### Crystals of four elements: effective electron mass and minimum direct gap

The table lists the effective electron mass and minimum direct gap of 10 crystals of four elements, as calculated with PBE+U in SIESTA 5.4.2.

```
crystal,structure,electron mass (mₑ),minimum direct gap (eV)
BaSrHf2O6,Cmmm,0.481,3.8
SrCaZr2O6,P4/mmm,0.504,3.6
BaSrZr2O6,Amm2,0.550,3.4
TaNbH2O6,R3,0.682,2.8
Zr2TiPb3O9,Amm2,0.327,2.7
Ba2ZrTiO6,P4/mmm,0.632,2.4
ZrGe2S2O4,P1,0.996,2.1
Si2GeSnO8,Immm,0.263,1.6
TaNbCu2O6,R3,0.730,1.2
Cs2CuSbF6,P4/mmm,0.445,0.3
```

The minimum direct gap and the effective electron mass vary largely independently of each other in the table. Values of minimum direct gap extend from 0.3 eV, calculated for Cs2CuSbF6, up to 3.8 eV, calculated for BaSrHf2O6.